Effective electron mass, effective hole mass and density of crystals that contain nitrogen

The table lists 10 crystals that contain nitrogen with their effective electron mass, effective hole mass and density. We calculate all values with HSE06 in the unnamed code.

| crystal | electron mass (mₑ) | hole mass (mₑ) | density (g/cm³) |
|---|---|---|---|
| HfCdN2 (I4_1/amd) | 0.23 | 0.56 | 10.42 |
| Sc2Al2InN5 (C2/m) | 0.53 | 0.58 | 5.26 |
| MgCN2 (R-3m) | 0.86 | 1.12 | 2.45 |
| Mg3ZnC4N8 (R-3m) | 0.60 | 0.90 | 2.85 |
| ZrCdN2 (P3m1) | 0.29 | 0.45 | 6.99 |
| Au3N (ReO3 type) | 0.34 | 0.20 | 12.81 |
| CdHgC2N4 (P-3m1) | 0.98 | 1.49 | 5.94 |
| Cu2SeC2SN2 (Pm) | 0.49 | 0.61 | 3.14 |
| ZnWN2 (P6_3/mmc) | 0.44 | 0.56 | 11.79 |
| CuCSN (R3m) | 0.51 | 0.68 | 2.81 |

As a rule, a larger effective electron mass comes with a larger effective hole mass. The rule is a tendency, not a law. An exception is Au3N against HfCdN2. Its effective electron mass is larger (0.34 mₑ against 0.23 mₑ), yet its effective hole mass is smaller (0.20 mₑ against 0.56 mₑ).